**Table of mean nearest-neighbour distance and minimum optical phonon frequency for crystals that contain osmium**

This file holds mean nearest-neighbour distance and minimum optical phonon frequency for 12 crystals that contain osmium. The values come from SevenNet-0 calculations run in SevenNet.

```
crystal	structure	mean nearest-neighbour distance (Å)	min. optical phonon at Γ (cm⁻¹)
Li2NbOsO6	R3	1.98	138.60
Mg2OsH6	Fm-3m	1.84	128.89
CaOsTeO2	P4/mmm	2.34	-201.65
Li2IrOsO6	R-3	1.95	97.76
OsRe2B2	P4/mbm	2.15	-55.05
TaOsAs2O8	I-4	1.95	-206.50
Sr3ZrOsO7	I4mm	2.17	36.77
ThOs2Si2	I4/mmm	2.58	58.52
La3Fe4Os4B6	Fmm2	2.27	59.36
HfVMnOs	F-43m	2.69	101.52
Ti2MnOs	Heusler	2.64	102.60
Sc2Os2O7	Fd-3m	2.04	84.10
```

The mean nearest-neighbour distance does not follow the minimum optical phonon frequency in any clear way in these data. In the phonon table, imaginary frequencies have a minus sign. Any structure with such a frequency is not stable in this form.